Crystals of space group P4/mmm compared by Debye temperature and longitudinal speed of sound

Using PBEsol as implemented in Quantum ESPRESSO 7.5, we obtain the Debye temperature and longitudinal speed of sound of 11 crystals of space group P4/mmm, shown in the table.

| crystal | elastic Debye temperature (K) | longitudinal speed of sound (km/s) |
|---|---|---|
| Mg4GePb | 307 | 4.47 |
| Rb2IF | 141 | 2.61 |
| Ca2TeSe | 286 | 4.48 |
| Sr2TeSe | 234 | 3.90 |
| SrCdO2 | 402 | 5.36 |
| TiWC2 | 717 | 7.83 |
| Ca2MgSbN | 453 | 6.00 |
| Ba2SbF | 216 | 3.60 |
| Y2SeS | 323 | 5.19 |
| AgAu | 201 | 3.60 |
| Ba2TeSe | 193 | 3.47 |

- The Debye temperature ranges from 141 K for Rb2IF to 717 K for TiWC2.
- The Debye temperature and the longitudinal speed of sound follow a common tendency, with a higher Debye temperature generally going with a higher longitudinal speed of sound.
- Mg4GePb departs from this trend: its Debye temperature is higher than that of Ca2TeSe (307 K against 286 K), yet its longitudinal speed of sound is lower (4.47 km/s against 4.48 km/s).